## Crystals of space group P-62m that contain tellurium: lattice parameter c, density of states near the Fermi level, mean nearest-neighbour distance and formation energy

The table below gives the lattice parameter c, density of states near the Fermi level, mean nearest-neighbour distance and formation energy for 8 crystals of space group P-62m that contain tellurium. All numbers come from PBEsol calculations run in VASP 6.6.1.

```json
[
  {"crystal": "La8Te", "c (Å)": 3.828, "DOS within 0.2 eV of the Fermi level (states/eV per atom)": 1.49, "mean nearest-neighbour distance (Å)": 3.376, "formation energy (eV/atom)": -0.30},
  {"crystal": "Sc6CoTe2", "c (Å)": 3.696, "DOS within 0.2 eV of the Fermi level (states/eV per atom)": 1.24, "mean nearest-neighbour distance (Å)": 2.806, "formation energy (eV/atom)": -0.71},
  {"crystal": "Zr6VTe2", "c (Å)": 3.637, "DOS within 0.2 eV of the Fermi level (states/eV per atom)": 0.86, "mean nearest-neighbour distance (Å)": 2.818, "formation energy (eV/atom)": -0.49},
  {"crystal": "Sc3Te3N", "c (Å)": 3.808, "DOS within 0.2 eV of the Fermi level (states/eV per atom)": 0.12, "mean nearest-neighbour distance (Å)": 2.418, "formation energy (eV/atom)": -1.23},
  {"crystal": "Sc6GaTe2", "c (Å)": 3.896, "DOS within 0.2 eV of the Fermi level (states/eV per atom)": 1.19, "mean nearest-neighbour distance (Å)": 2.856, "formation energy (eV/atom)": -0.77},
  {"crystal": "Sc6VTe2", "c (Å)": 3.950, "DOS within 0.2 eV of the Fermi level (states/eV per atom)": 0.74, "mean nearest-neighbour distance (Å)": 2.827, "formation energy (eV/atom)": -0.57},
  {"crystal": "In3Te3N", "c (Å)": 3.960, "DOS within 0.2 eV of the Fermi level (states/eV per atom)": 0.55, "mean nearest-neighbour distance (Å)": 2.485, "formation energy (eV/atom)": 0.18},
  {"crystal": "Zr6NiTe2", "c (Å)": 3.661, "DOS within 0.2 eV of the Fermi level (states/eV per atom)": 0.60, "mean nearest-neighbour distance (Å)": 2.792, "formation energy (eV/atom)": -0.65}
]
```

The density of states near the Fermi level ranges from 0.12 states/eV per atom for Sc3Te3N to 1.49 states/eV per atom for La8Te. The columns for mean nearest-neighbour distance and density of states near the Fermi level show a trend. The density of states near the Fermi level mostly increases as the mean nearest-neighbour distance increases.

One exception can be seen when Sc6VTe2 is compared with Sc6CoTe2. Sc6VTe2 has the larger mean nearest-neighbour distance, 2.827 Å against 2.806 Å. But its density of states near the Fermi level is lower, 0.74 states/eV per atom against 1.24 states/eV per atom. Sc6CoTe2 has a mean nearest-neighbour distance of 2.806 Å, and Zr6NiTe2 has 2.792 Å. These are nearly the same. Their values of density of states near the Fermi level, 1.24 states/eV per atom and 0.60 states/eV per atom, are clearly different.